A table of crystals of two elements with their elastic constant C12 and mean nearest-neighbour distance

The following table gives the calculated elastic constant C12 and mean nearest-neighbour distance for each of 11 crystals of two elements. All values were obtained with PW91 in SIESTA.

| crystal | structure | C12 (GPa) | mean nearest-neighbour distance (Å) |
|---|---|---|---|
| SnSe | rock salt | 11.6 | 3.05 |
| RbF | rock salt | 15.2 | 2.86 |
| LaS | rock salt | 24.4 | 2.95 |
| LaP | rock salt | 26.4 | 3.03 |
| MgTe | zinc blende | 29.9 | 2.83 |
| CdSe | rock salt | 35.9 | 2.87 |
| ZrAs | rock salt | 36.2 | 2.74 |
| InAs | zinc blende | 38.5 | 2.69 |
| MgO | rock salt | 77.2 | 2.14 |
| HfO2 | I4_1/amd | 97.8 | 2.07 |
| CoSi2 | fluorite | 138.6 | 2.33 |

The elastic constant C12 is highest for CoSi2, which reaches 138.6 GPa, and lowest for SnSe, which has 11.6 GPa. A general tendency may be observed here: the higher the elastic constant C12, the smaller, as a rule, the mean nearest-neighbour distance. The tendency does not hold in every case. Compare LaP and RbF: the former has the higher elastic constant C12 (26.4 GPa against 15.2 GPa), but its mean nearest-neighbour distance is larger (3.03 Å against 2.86 Å).